All 8 crystals that contain barium in the table were run with PBEsol in Quantum ESPRESSO 7.5, and the columns give volume per atom, density and formation energy. Some of the crystals listed exist only on paper, and calculations of this kind do not settle whether all of them can be made.

| crystal | volume per atom (Å³) | density (g/cm³) | formation energy (eV/atom) |
|---|---|---|---|
| BaZrAl8 (C2/m) | 20.4 | 3.6 | -0.15 |
| BaSi2 (CdI2 type) | 24.5 | 4.4 | -0.42 |
| Ba2MgN2 (I4/mmm) | 23.1 | 4.7 | -0.45 |
| Ba2SO (P4/mmm) | 27.2 | 4.9 | -2.15 |
| BaAl2SnO6 (I-42m) | 11.0 | 6.2 | -2.44 |
| BaNaZrBiO6 (F-43m) | 14.4 | 6.4 | -2.23 |
| Ba2NbSnO6 (P4/mmm) | 14.1 | 6.8 | -2.59 |
| BaAl2PbO6 (I-42m) | 11.2 | 7.3 | -2.29 |

There is a tendency for formation energy and density to move in opposite directions: where the formation energy is higher, the density is usually lower. BaNaZrBiO6 goes against this: its formation energy is higher than that of BaAl2SnO6 (-2.23 eV/atom against -2.44 eV/atom), yet its density is higher, 6.4 g/cm³ against 6.2 g/cm³. Mean formation energy: -2.34 eV/atom for the 5 crystals that contain oxygen, -0.34 eV/atom for all the others. BaZrAl8 has the highest formation energy here (-0.15 eV/atom), and Ba2NbSnO6 the lowest (-2.59 eV/atom).